# Maximum zone-centre phonon frequency without LO shift and minimum optical phonon frequency of crystals that contain caesium

This table lists the maximum zone-centre phonon frequency without LO shift and minimum optical phonon frequency of 8 crystals that contain caesium. The values were calculated with PET-OMAD-S in UPET 0.3.1. The mean atomic mass depends only on the chemical formula. It is therefore not a calculated property.

| crystal | max. phonon at Γ, no LO shift (cm⁻¹) | min. optical phonon at Γ (cm⁻¹) | mean atomic mass (u) |
|---|---|---|---|
| Cs2Sn2Br3Cl3 (P-4m2) | 199.8 | -55 | 84.9 |
| CsKAgAuCl6 (F-43m) | 276.5 | -122 | 69.0 |
| CsGeI2Cl (Pmmm) | 143.7 | -151 | 99.0 |
| Cs2NaYF6 (Fm-3m) | 466.4 | 59 | 49.2 |
| Cs2NaScF6 (Fm-3m) | 477.4 | 74 | 44.8 |
| Cs2ScCuBr6 (P4/mmm) | 254.3 | -26 | 85.4 |
| Cs5Br4Cl (I4/m) | 100.0 | 32 | 102.0 |
| Cs2InAuCl6 (P4/mmm) | 285.9 | 32 | 79.0 |

The maximum zone-centre phonon frequency without LO shift ranges from 100.0 cm⁻¹ for Cs5Br4Cl to 477.4 cm⁻¹ for Cs2NaScF6. Crystals with a higher mean atomic mass tend to have a lower maximum zone-centre phonon frequency without LO shift. This is a general trend and not a strict rule.

One exception can be seen when Cs2ScCuBr6 is compared with Cs2Sn2Br3Cl3. Cs2ScCuBr6 has the higher mean atomic mass, 85.4 u against 84.9 u. But its maximum zone-centre phonon frequency without LO shift is higher, 254.3 cm⁻¹ against 199.8 cm⁻¹. The mean maximum zone-centre phonon frequency without LO shift differs between two groups. It is 201.2 cm⁻¹ for the 5 crystals that contain chlorine. It is 399.4 cm⁻¹ for the others. The table lists the phonon frequencies. Imaginary frequencies are written in it as negative values. Such a frequency shows that the structure is not stable in this form.